### Computed band gaps of crystals of four elements

Listed here are 11 crystals of four elements with their band gaps. These are calculated values, obtained with HSE06 in VASP 6.6.1, not measurements. Before these calculations, the structures had been relaxed with another method, PBE. The mean atomic mass is given from the formula of each crystal. No calculation of the structure enters it.

| crystal | structure | band gap (eV) | mean atomic mass (u) |
|---|---|---|---|
| Mg2TiSiO6 | R3 | 5.121 | 22.06 |
| SrAlInS4 | Ama2 | 3.800 | 51.09 |
| ScGa2BN4 | Pm | 3.409 | 31.41 |
| Na2LiRh3O6 | C2/m | 3.167 | 38.14 |
| Al3GaAs2P2 | Pm | 2.163 | 45.31 |
| YGa2B3N6 | P3m1 | 1.960 | 28.74 |
| ScInBN3 | P-3m1 | 1.830 | 35.43 |
| MgZnCd2Te4 | Cm | 1.820 | 103.11 |
| TaNbCu2S6 | Pmc2_1 | 1.087 | 59.33 |
| Ba6GeTeN2 | P-6m2 | 0.643 | 105.22 |
| CaGaSnH | P3m1 | 0.633 | 57.38 |

The mean atomic mass and the band gap tend to run in opposite directions here. Where the mean atomic mass is higher, the band gap is mostly smaller. SrAlInS4 and YGa2B3N6 show an exception. The mean atomic mass is higher for SrAlInS4 (51.09 u, against 28.74 u for YGa2B3N6), yet the band gap of SrAlInS4 is larger: 3.800 eV against 1.960 eV. The largest band gap in the table belongs to Mg2TiSiO6 (5.121 eV). The smallest band gap belongs to CaGaSnH (0.633 eV). Not all crystals in this list are known to be makeable, and calculations like these cannot settle that. Some exist only on paper.